### Calculated maximum atomic spin moments of crystals of space group I-4

The table lists maximum atomic spin moments for 8 crystals of space group I-4, calculated with PBE in CP2K 2026.2. Prior to these calculations, all structures had been relaxed with PBEsol. The mean atomic mass follows directly from the composition and is not a calculation result.

```
crystal,mean atomic mass (u),max. spin moment of an atom (μB)
SrCaHfIrO6,59.4,0.567
NiCu2SnS4,54.1,0.580
HfMo2SiO8,43.9,0.000
ZrHfVGeO8,43.4,1.023
ZnCdNi4O8,38.6,0.771
LiCoPO4,23.0,2.701
LiMnPO4,22.4,4.855
LiCrPO4,22.0,3.974
```

The maximum atomic spin moment ranges from 0.000 μB for HfMo2SiO8 to 4.855 μB for LiMnPO4. Crystals with a higher mean atomic mass tend to have a smaller maximum atomic spin moment.

Compared with HfMo2SiO8, SrCaHfIrO6 has a higher mean atomic mass (59.4 u against 43.9 u) but a larger maximum atomic spin moment (0.567 μB against 0.000 μB), contrary to the tendency. The 3 crystals that contain phosphorus have a mean maximum atomic spin moment of 3.843 μB. For the others the mean is 0.588 μB.